Results for crystals of space group P-42_1m: Young's modulus, elastic constant C44, elastic constant C13 and density

The Young's modulus, elastic constant C44, elastic constant C13 and density of 8 crystals of space group P-42_1m were computed with SevenNet 0.13.0, using SevenNet-l3i5, and are shown in the following table.

```
crystal     Young's modulus (GPa)  C44 (GPa)  C13 (GPa)  density (g/cm³)
TiVO4                       215.1         70     184.89             4.29
AlGaTeO6                    270.1        112     126.72             5.71
ZrGeO4                      245.9         94     144.05             5.48
HfSnO4                      227.1         88     143.29             7.88
SnSiO4                      306.2        118     159.16             5.73
TiNbO4                      208.2         73     152.33             4.91
MgZnF4                      107.5         41      69.16             3.90
Sr2CdSi2O7                   75.4         22      43.77             4.10
```

Of the crystals in the table, HfSnO4 has the highest density (7.88 g/cm³) and MgZnF4 the lowest (3.90 g/cm³). If one sorts the crystals by density, the elastic constant C44 mostly increases along with it: a higher density tends to come with a higher elastic constant C44. One exception is HfSnO4. Its density is higher than that of AlGaTeO6 (7.88 g/cm³ against 5.71 g/cm³), and still its elastic constant C44, at 88 GPa, is lower than that of AlGaTeO6, at 112 GPa.